## Computed ionisation energy, minimum direct gap and electron affinity for films that contain zirconium

Below are 14 films that contain zirconium. Their ionisation energy, minimum direct gap and electron affinity were calculated with PBEsol. The program was Quantum ESPRESSO.

```
crystal            crystal structure                     film  ionisation energy (eV)  minimum direct gap (eV)  electron affinity (eV)
ZrTiS4(010)                   P2_1/m                    7.3 Å                   6.001                      1.0                    5.07
Zr3Hf3Se4O8(001)                   –   8 Å, Se at the surface                   6.466                      1.5                    4.96
ZrGeSO3(001)                       –   10 Å, S at the surface                   6.022                      1.6                    4.92
ZrSiSeO3(110)                      –   9 Å, Se at the surface                   5.405                      1.7                    4.16
Zr3S2O4(100)                       –    8 Å, S at the surface                   6.575                      1.8                    5.25
Cs2ZrI6(111)                   Fm-3m                   13.3 Å                   5.596                      1.8                    3.79
ZrGeO4(010)                     Cmmm                    6.7 Å                   7.547                      1.9                    5.67
Zr3Se2O4(100)                      –   8 Å, Se at the surface                   6.432                      2.0                    4.61
Zr3Hf3S4O8(001)                    –    8 Å, S at the surface                   6.904                      2.0                    4.88
Zr5Ti5Se2O18(100)                  –  10 Å, Se at the surface                   6.921                      2.1                    4.80
Zr3Ge2O10(001)                     –   8 Å, Ge at the surface                   7.034                      2.6                    4.43
ZrTiO4(001)                     C2/m                   19.4 Å                   8.287                      3.0                    5.29
ZrO2(110)                   I4_1/amd                    5.7 Å                   6.705                      3.9                    2.78
ZrHfO4(010)                       Pc                   10.5 Å                   7.236                      4.0                    3.26
```

The ionisation energy and the minimum direct gap tend to rise together. There may be exceptions. Compare ZrGeO4(010) with ZrO2(110). ZrGeO4(010) has an ionisation energy of 7.547 eV, ZrO2(110) one of 6.705 eV. Still, ZrGeO4(010) has a smaller minimum direct gap, with 1.9 eV against 3.9 eV. No crystal in the table has a minimum direct gap above that of ZrHfO4(010), which is 4.0 eV. No crystal has one below that of ZrTiS4(010), which is 1.0 eV.